**Tungsten-doped crystals: change in volume per atom, distance to the site's neighbours and density of states near the Fermi level**

The 12 tungsten-doped crystals in the table below are compared by their change in volume per atom, distance to the site's neighbours and density of states near the Fermi level, which were computed with VASP 6.6.1 at the PBE level.

| crystal | crystal structure | defect | change in volume (%) | mean distance to neighbours (Å) | DOS within 0.4 eV of the Fermi level (states/eV per atom) |
|---|---|---|---|---|---|
| V2CN | P4/mmm | W-doped, cell of 32 atoms | 1.36 | 2.111 | 0.696 |
| ZrHf2TiN4 | P2/m | W-doped, cell of 32 atoms | 0.10 | 2.274 | 0.360 |
| Mo | bcc | W-doped, cell of 32 atoms | 0.07 | 2.742 | 0.652 |
| TiTaRe2 | Heusler | W-doped, cell of 32 atoms | 0.07 | 2.729 | 0.474 |
| Ti3Al2Mo3C4 | P3m1 | W-doped, cell of 48 atoms | 0.00 | 2.111 | 0.424 |
| TiSi2 | Cmcm | W-doped, cell of 30 atoms | -0.30 | 2.681 | 0.349 |
| Ta2NbN3 | P-6 | W-doped, cell of 36 atoms | -0.30 | 2.157 | 0.167 |
| NbAs | WC type | W-doped, cell of 36 atoms | -0.44 | 2.608 | 0.275 |
| Nb3B2 | P4/mbm | W-doped, cell of 30 atoms | -0.57 | 2.446 | 0.304 |
| Nb2N | CdI2 type | W-doped, cell of 27 atoms | -0.59 | 2.169 | 0.474 |
| Hf7TiC4N4 | Pmm2 | W-doped, cell of 32 atoms | -1.06 | 2.255 | 0.252 |
| HfC | rock salt | W-doped, cell of 32 atoms | -1.39 | 2.248 | 0.187 |

- The density of states near the Fermi level ranges from 0.167 states/eV per atom for W-doped Ta2NbN3, which has the lowest density of states near the Fermi level, up to 0.696 states/eV per atom for W-doped V2CN, which has the highest density of states near the Fermi level.
- In most cases, the crystals with a larger change in volume per atom are also the ones whose density of states near the Fermi level is higher, so the two properties tend to rise together.
- Not all crystals fit this pattern, as the case of W-doped TiSi2 and W-doped Nb2N shows: the change in volume per atom of W-doped TiSi2 is larger (-0.30 % against -0.59 %), while its density of states near the Fermi level is lower (0.349 states/eV per atom against 0.474 states/eV per atom).
- If the table is split into the 3 crystals that contain hafnium and the others, the mean density of states near the Fermi level is 0.266 states/eV per atom for the first group and 0.424 states/eV per atom for the second.